## Crystals of three elements compared by density and minimum optical phonon frequency

For 17 crystals of three elements, we calculated the density and minimum optical phonon frequency with LDA, using VASP 6.6.1, and collect the results here.

```
crystal,structure,density (g/cm³),min. optical phonon at Γ (cm⁻¹)
Na2MgZn,P6_3/mmc,2.390,56
CaClF,half-Heusler,2.865,135
Li3ICl2,I4/mmm,3.182,-99
NaLi2Sb,Heusler,3.563,146
Ba2PCl,R-3m,4.344,77
MgGeO3,P4mm,4.412,-84
LiZnAs,half-Heusler,4.986,190
Ti4CN3,Pmmm,5.510,192
CdPbS2,P-4m2,5.570,35
ScGaN2,P4/mmm,5.804,116
SnSiO4,I4_1md,5.945,148
CeTeO,half-Heusler,6.640,-127
Ti2MnCr,Heusler,6.676,192
TiTaGe2,Amm2,9.783,97
TiNbRu2,Heusler,9.793,181
WTeSe,P-6m2,9.907,26
HfNbN2,P-6m2,11.652,149
```

In this set, the density is highest for HfNbN2 (11.652 g/cm³) and lowest for Na2MgZn (2.390 g/cm³). In this table, density and minimum optical phonon frequency show no clear relation. The density of CeTeO is 6.640 g/cm³ and that of Ti2MnCr is 6.676 g/cm³, nearly equal, but the minimum optical phonon frequencies differ clearly, −127 cm⁻¹ versus 192 cm⁻¹.

Negative entries in the phonon table stand for imaginary frequencies, so the structure is not stable in this form.